We start from 15 films with (11-20) faces. For each of them the table gives the work function and density of states near the Fermi level, calculated at the PW91 level with SIESTA 5.4.2. The structures used here were not relaxed with the same method: they had been relaxed with PBEsol beforehand.

| crystal | crystal structure | film | work function (eV) | DOS within 0.2 eV of the Fermi level (states/eV per atom) |
|---|---|---|---|---|
| WN(11-20) | WC type | 10.0 Å | 4.175 | 0.4 |
| TaN(11-20) | WC type | 8.8 Å | 4.054 | 0.5 |
| ZrV2CN2(11-20) | P3m1 | 7.6 Å | 3.109 | 0.5 |
| MnPdTe2(11-20) | P-3m1 | 6.2 Å | 4.682 | 0.5 |
| Fe2Ni2AsP(11-20) | R-3m | 7.4 Å | 4.313 | 0.6 |
| ZrHfC2(11-20) | P-6m2 | 6.7 Å | 3.052 | 0.6 |
| PtTeSe(11-20) | P3m1 | 7.8 Å | 5.027 | 0.7 |
| Ni2Ge(11-20) | P6_3/mmc | 7.9 Å | 4.753 | 0.7 |
| NbMoN2(11-20) | P-6m2 | 4.4 Å | 3.749 | 0.7 |
| CoPtO2(11-20) | R-3m | 4.2 Å | 4.591 | 0.9 |
| IrMo(11-20) | WC type | 6.9 Å | 4.080 | 1.1 |
| FeMo2(11-20) | CdI2 type | 4.3 Å | 4.267 | 1.2 |
| InCo3Ni3Pd2(11-20) | – | 8 Å, In at the surface | 3.973 | 1.2 |
| HfTi2(11-20) | P-6m2 | 9.3 Å | 3.748 | 1.5 |
| IrRu(11-20) | WC type | 5.4 Å | 4.530 | 1.6 |

We looked for a link between the work function and the density of states near the Fermi level in this table and found none that is clear. The 4 crystals that contain nitrogen have a mean work function of 3.772 eV, the others one of 4.274 eV. With a work function of 3.749 eV and 3.748 eV, NbMoN2(11-20) and HfTi2(11-20) are almost alike in this respect. Their density of states near the Fermi level is not: 0.7 states/eV per atom against 1.5 states/eV per atom. No crystal in the table exceeds PtTeSe(11-20) in work function (5.027 eV), and none falls below ZrHfC2(11-20) (3.052 eV).